### Exercise: mean nearest-neighbour distance and surface energy of films with (10-10) faces that contain palladium

The table lists 15 films with (10-10) faces that contain palladium together with their mean nearest-neighbour distance and surface energy. All values were calculated with PET-OMat-S in UPET.

| crystal | crystal structure | film | mean nearest-neighbour distance (Å) | surface energy (J/m²) |
|---|---|---|---|---|
| Co2Pd(10-10) | P6_3/mmc | 14.5 Å | 2.4411 | 1.909 |
| Fe3Co3NiPd2(10-10) | P31m | 15.4 Å | 2.4621 | 1.895 |
| NiPdSi(10-10) | P-62m | 15.9 Å | 2.3556 | 1.668 |
| NiPd(10-10) | R-3m | 4.7 Å | 2.4576 | 1.667 |
| CoPd(10-10) | R-3m | 4.6 Å | 2.4268 | 1.651 |
| FePd(10-10) | NiAs type | 6.9 Å | 2.5815 | 1.545 |
| PdPtSi(10-10) | P-62m | 22.4 Å | 2.4369 | 1.503 |
| NiPd5(10-10) | P-3m1 | 9.6 Å | 2.6318 | 1.498 |
| Pd6Si2Ge(10-10) | P-62m | 5.7 Å | 2.4121 | 1.378 |
| Pd(10-10) | hcp | 14.4 Å | 2.7388 | 1.282 |
| CoPdSn2(10-10) | P-3m1 | 13.6 Å | 2.6020 | 0.951 |
| PdPt2Sn6(10-10) | P-3m1 | 7.9 Å | 2.7494 | 0.603 |
| NiPdBi2(10-10) | P-3m1 | 3.7 Å | 2.6910 | 0.568 |
| AuPdSn2(10-10) | P-3m1 | 10.8 Å | 2.7505 | 0.546 |
| PdTe(10-10) | NiAs type | 10.8 Å | 2.7712 | 0.375 |

The mean nearest-neighbour distance and the surface energy are roughly opposed here. A larger mean nearest-neighbour distance generally comes with a lower surface energy. An example against the trend is Fe3Co3NiPd2(10-10) compared with Pd6Si2Ge(10-10). With 2.4621 Å against 2.4121 Å, Fe3Co3NiPd2(10-10) has the larger mean nearest-neighbour distance. Its surface energy, however, is higher: 1.895 J/m² against 1.378 J/m². Of all the crystals, PdTe(10-10) has the largest mean nearest-neighbour distance, with 2.7712 Å. At the other end stands NiPdSi(10-10), with 2.3556 Å. Two crystals can match in the mean nearest-neighbour distance and still differ in the surface energy. For Pd(10-10) and AuPdSn2(10-10) the mean nearest-neighbour distances are 2.7388 Å and 2.7505 Å. The surface energies are 1.282 J/m² and 0.546 J/m².